Calculated Young's modulus, volume per atom and Debye temperature for crystals that contain mercury

Below you'll find Young's modulus, volume per atom and Debye temperature for 9 crystals that contain mercury. These are calculated values (AM05, run in SIESTA 5.4.2).

<table>
<tr><th>crystal</th><th>structure</th><th>Young's modulus (GPa)</th><th>volume per atom (Å³)</th><th>elastic Debye temperature (K)</th></tr>
<tr><td>Mg3HgSe2S2</td><td>Cmm2</td><td>40.11</td><td>25.4</td><td>217.0</td></tr>
<tr><td>Zn2CdHgS4</td><td>Cm</td><td>59.15</td><td>22.5</td><td>241.8</td></tr>
<tr><td>Hg3SeS2</td><td>Imm2</td><td>52.99</td><td>26.3</td><td>177.2</td></tr>
<tr><td>SrHg</td><td>CsCl type</td><td>55.16</td><td>29.0</td><td>173.6</td></tr>
<tr><td>Hg3PbS4</td><td>P-43m</td><td>31.12</td><td>27.5</td><td>139.5</td></tr>
<tr><td>MgHgS2</td><td>R3m</td><td>45.27</td><td>24.5</td><td>213.0</td></tr>
<tr><td>Zn2HgS3</td><td>P3m1</td><td>68.54</td><td>21.8</td><td>260.7</td></tr>
<tr><td>K4HgAsP</td><td>R3m</td><td>23.29</td><td>36.6</td><td>174.0</td></tr>
<tr><td>TiHgN2</td><td>P3m1</td><td>85.30</td><td>14.1</td><td>270.3</td></tr>
</table>

Crystals with a larger volume per atom mostly have a lower Debye temperature, though not in every case. It doesn't hold for K4HgAsP and Hg3PbS4. With 36.6 Å³ against 27.5 Å³, K4HgAsP has the larger volume per atom of the two, yet its Debye temperature (174.0 K) is higher than that of Hg3PbS4 (139.5 K). K4HgAsP has the largest volume per atom in the table (36.6 Å³), and TiHgN2 has the smallest volume per atom (14.1 Å³).